### Crystals of space group Amm2: density of states near the Fermi level, volume per atom and band gap

The table lists density of states near the Fermi level, volume per atom and band gap for 10 crystals of space group Amm2. We compute every value with LDA, running CP2K.

| crystal | DOS within 0.2 eV of the Fermi level (states/eV per atom) | volume per atom (Å³) | band gap (eV) |
|---|---|---|---|
| Cd2SeS | 0.1 | 22.26 | 0.0 |
| YNiC2 | 0.3 | 11.47 | 0.0 |
| TiNiSi4 | 0.5 | 12.79 | 0.0 |
| AlCuSe2 | 0.2 | 19.41 | 0.0 |
| GeSn | 0.4 | 22.12 | 0.0 |
| CdSn3O4 | 0.1 | 16.39 | 0.0 |
| GaB2SbN4 | 0.1 | 9.69 | 0.0 |
| Si2Ge3Sn2C | 0.1 | 20.46 | 0.0 |
| Fe4Te3S | 0.9 | 19.38 | 0.0 |
| CuSn3O4 | 0.2 | 16.43 | 0.0 |

Density of states near the Fermi level goes up and down with no clear relation to volume per atom in these crystals. AlCuSe2 and Fe4Te3S have almost the same volume per atom, 19.41 Å³ and 19.38 Å³, but their density of states near the Fermi level differs clearly: 0.2 states/eV per atom against 0.9 states/eV per atom.